**Calculated effective electron mass, entropy at 298 K and band gap of crystals of space group R-3m that contain sulfur**

Collected here are the effective electron mass, entropy at 298 K and band gap of 8 crystals of space group R-3m that contain sulfur, as obtained from PBEsol calculations in Quantum ESPRESSO 7.5.

```
crystal  electron mass (mₑ)  entropy at 298 K (J/(K·mol of atoms))  band gap (eV)
KYS2                    0.5                                   31.8            2.2
RbLaS2                  0.6                                   37.8            2.5
NaInS2                  0.4                                   32.2            1.8
LiYS2                   0.4                                   28.3            1.7
YTlS2                   1.0                                   38.7            1.4
CsLaS2                  0.6                                   39.7            2.3
RbYS2                   0.5                                   34.4            2.2
KLaS2                   0.6                                   35.1            2.5
```

In most cases, a crystal with a higher entropy at 298 K also has a larger effective electron mass. Against this trend, NaInS2 has a higher entropy at 298 K than KYS2 (32.2 J/(K·mol of atoms) and 31.8 J/(K·mol of atoms)), but an effective electron mass that is smaller, 0.4 mₑ as opposed to 0.5 mₑ. Of all the entries, CsLaS2 reaches the highest entropy at 298 K and LiYS2 the lowest entropy at 298 K, at 39.7 J/(K·mol of atoms) and 28.3 J/(K·mol of atoms) respectively. As a rule, the band gaps obtained with PBEsol are smaller than measured band gaps.